Films that contain magnesium, computed surface energy and mean nearest-neighbour distance

The table holds calculated surface energy and mean nearest-neighbour distance of 12 films that contain magnesium. Method: PET-OMat-S. Program: UPET.

```
crystal            crystal structure    film  surface energy (J/m²)  mean nearest-neighbour distance (Å)
Mg4Te3Se(010)                     Cm   9.0 Å                   0.28                                 2.67
MgPb2Te2Se(110)                 I4mm   9.4 Å                   0.17                                 2.92
CaLi4MgSi2(11-20)                R3m   9.0 Å                   0.69                                 2.61
MgPb(11-20)                     R-3m   3.6 Å                   0.42                                 2.97
Y2MgC2(11-20)                  P-6m2   5.6 Å                   0.99                                 2.24
MgSiAs2(11-20)                  P3m1   6.0 Å                   0.33                                 2.41
MgZnTe2(11-20)                   R3m   4.4 Å                   0.22                                 2.64
LaMgAlAu(110)                  F-43m  10.2 Å                   0.69                                 2.91
MgGeN2(11-20)                   P3m1   4.9 Å                   1.24                                 1.86
MgTe2(110)                      Pa-3   7.4 Å                   0.40                                 2.81
MgSiN2(11-20)                    R3m   9.2 Å                   0.94                                 1.78
Mg3ZnO4(010)                    C2/m   7.5 Å                   1.93                                 2.05
```

The mean nearest-neighbour distance is largest for MgPb(11-20) (2.97 Å) and smallest for MgSiN2(11-20) (1.78 Å). Where the mean nearest-neighbour distance is larger, the surface energy is mostly lower. MgPb(11-20) and MgZnTe2(11-20) break the trend. The mean nearest-neighbour distance is larger for MgPb(11-20) (2.97 Å) than for MgZnTe2(11-20) (2.64 Å). The surface energy is higher for MgPb(11-20) (0.42 J/m²) than for MgZnTe2(11-20) (0.22 J/m²).